The table lists the density and volume per atom of 11 crystals of space group Fmm2, which we calculate with PET-OMat-S in UPET 0.3.1. The formula alone fixes the mean atomic mass, so the calculations do not affect it.

```json
[
  {"crystal": "Na4Mg2SeS3", "density (g/cm³)": 2.0, "mean atomic mass (u)": 31.57, "volume per atom (Å³)": 26.12},
  {"crystal": "Cs4Si3S3", "density (g/cm³)": 3.2, "mean atomic mass (u)": 71.21, "volume per atom (Å³)": 36.87},
  {"crystal": "Al2B2SbP3", "density (g/cm³)": 3.4, "mean atomic mass (u)": 36.28, "volume per atom (Å³)": 17.67},
  {"crystal": "Al2Ga2PN3", "density (g/cm³)": 4.2, "mean atomic mass (u)": 33.30, "volume per atom (Å³)": 13.22},
  {"crystal": "Al2Ga2SbAs2P", "density (g/cm³)": 4.2, "mean atomic mass (u)": 62.00, "volume per atom (Å³)": 24.35},
  {"crystal": "TiZnCu2Se2S2", "density (g/cm³)": 4.6, "mean atomic mass (u)": 57.80, "volume per atom (Å³)": 20.79},
  {"crystal": "Fe4Te3Se", "density (g/cm³)": 6.5, "mean atomic mass (u)": 85.64, "volume per atom (Å³)": 21.91},
  {"crystal": "FeCoPd2B2", "density (g/cm³)": 9.1, "mean atomic mass (u)": 58.21, "volume per atom (Å³)": 10.58},
  {"crystal": "Nb2CrWN4", "density (g/cm³)": 9.7, "mean atomic mass (u)": 59.71, "volume per atom (Å³)": 10.20},
  {"crystal": "Nb2W4Mo", "density (g/cm³)": 14.5, "mean atomic mass (u)": 145.30, "volume per atom (Å³)": 16.64},
  {"crystal": "TaNb2W4", "density (g/cm³)": 15.4, "mean atomic mass (u)": 157.45, "volume per atom (Å³)": 16.98}
]
```

Where the volume per atom is larger, the density is usually lower. One exception involves TaNb2W4 and FeCoPd2B2. The volume per atom of TaNb2W4 is larger (16.98 Å³ against 10.58 Å³), but its density is higher (15.4 g/cm³ against 9.1 g/cm³). The heavier atoms of TaNb2W4 explain why it is denser than FeCoPd2B2 despite its larger volume per atom: the mean atomic mass is 157.45 u for TaNb2W4 and 58.21 u for FeCoPd2B2. For the 3 crystals that contain niobium, the mean density is 13.2 g/cm³, while the remaining crystals average 4.7 g/cm³. At 15.4 g/cm³, the density of TaNb2W4 exceeds that of every other crystal here, and at 2.0 g/cm³, the density of Na4Mg2SeS3 falls below all the rest.